### Table of lattice parameter a, Young's modulus and bulk modulus for crystals of space group P312

Calculations with MACE-MPA-0, carried out in MACE 0.3.16, gave the lattice parameter a, Young's modulus and bulk modulus of 18 crystals of space group P312 shown in the table.

```
crystal       a (Å)  Young's modulus (GPa)  bulk modulus (GPa)
Co3Ni3N2     4.5388                 177.49                 190
ScTiSO6      4.7896                 225.56                 164
Al7Ni3WMo    4.8165                 146.23                 135
NbAl10W      4.9190                 200.85                 143
Al7Ir3WMo    4.9229                 181.81                 173
LaTiSO6      4.9663                 151.77                 150
PbSbPO6      5.0224                 133.00                 107
AlGaCu2O4    5.1288                 165.09                 149
AlGaIn2O4    5.1965                 166.20                 129
SrPtTeO6     5.2690                 107.20                  94
CaHfMoO6     5.3386                 113.20                  93
CaZrMoO6     5.3801                 100.81                  86
Ta6C2N       5.3933                 291.26                 284
ScGaCu2O4    5.4544                 126.45                 131
SrBiSbO6     5.4755                  99.12                  77
InAg5SbO6    5.7802                  77.55                 111
Hf4CS2N      5.8583                 252.12                 171
Co2Cu3AuSn6  7.1477                  85.16                  82
```

On the whole, the Young's modulus and the bulk modulus rose together: crystals whose Young's modulus was higher mostly also had a higher bulk modulus. For ScTiSO6 and Co3Ni3N2, the relation was reversed: ScTiSO6 had the higher Young's modulus (225.56 GPa, compared with 177.49 GPa), yet its bulk modulus (164 GPa) was lower than that of Co3Ni3N2 (190 GPa). For the 3 crystals that contain nitrogen, the Young's modulus averaged 240.29 GPa. The other crystals averaged 138.67 GPa.